### Effective electron mass and formation energy of crystals that contain germanium, calculated values

For 8 crystals that contain germanium, we calculated the effective electron mass and formation energy with PBE, using VASP 6.6.1. The results are given below. The mean atomic mass follows from the formula alone and does not depend on the calculations.

```
crystal      structure  electron mass (mₑ)  formation energy (eV/atom)  mean atomic mass (u)
SiGe          wurtzite               0.130                      0.0384                    50
MoGeH2O6           R-3               1.380                     -1.2403                    27
Zn5GeO6           P3m1               0.201                     -1.2944                    41
Na4SiGeSO5          Cm               0.446                     -1.8216                    25
Li2ZnSiGeO6         P2               0.483                     -2.0677                    25
ScInSiGeO7          P1               0.436                     -2.3896                    34
Hf2GeSnO8         Cmm2               0.395                     -2.5283                    56
Zr2SiGeO8         Cmm2               0.832                     -2.6426                    34
```

Where the mean atomic mass is higher, the effective electron mass is usually smaller. Zr2SiGeO8 departs from this trend. Its mean atomic mass is higher than that of Na4SiGeSO5 (34 u against 25 u), yet its effective electron mass is larger (0.832 mₑ against 0.446 mₑ). Of the crystals in the table, MoGeH2O6 has the largest effective electron mass (1.380 mₑ) and SiGe the smallest effective electron mass (0.130 mₑ).